For 10 crystals of the Cu3Au type that contain platinum I ran PET-MAD-S 1.6 calculations in UPET 0.3.1. The table shows the resulting density and lattice parameter a. I didn't compute the mean atomic mass. It is simply worked out from the formula.

| crystal | density (g/cm³) | a (Å) | mean atomic mass (u) |
|---|---|---|---|
| AuPt3 | 20.498 | 3.9867 | 196 |
| HgPt3 | 19.794 | 4.0397 | 196 |
| Au3Pt | 19.030 | 4.0933 | 196 |
| LuPt3 | 18.849 | 4.0610 | 190 |
| AgPt3 | 18.360 | 3.9724 | 173 |
| InPt3 | 17.955 | 4.0155 | 175 |
| ScPt3 | 16.585 | 3.9812 | 158 |
| PtRh3 | 14.799 | 3.8379 | 126 |
| Ag3Pt | 12.892 | 4.0577 | 130 |
| Cu3Pt | 12.798 | 3.6852 | 96 |

Crystals with a larger lattice parameter a mostly have a higher mean atomic mass as well, though not in every case. I'd point to Ag3Pt and AuPt3 as one exception. The lattice parameter a is 4.0577 Å for Ag3Pt and 3.9867 Å for AuPt3, while the mean atomic mass is 130 u for Ag3Pt and 196 u for AuPt3, so the mean atomic mass of Ag3Pt is lower despite its larger lattice parameter a. I also see this with LuPt3 compared to HgPt3. The lattice parameter a of LuPt3 is larger, 4.0610 Å against 4.0397 Å, while its mean atomic mass is lower, 190 u against 196 u. LuPt3 and Ag3Pt have nearly the same lattice parameter a (4.0610 Å and 4.0577 Å), but their mean atomic mass differs clearly: 190 u against 130 u.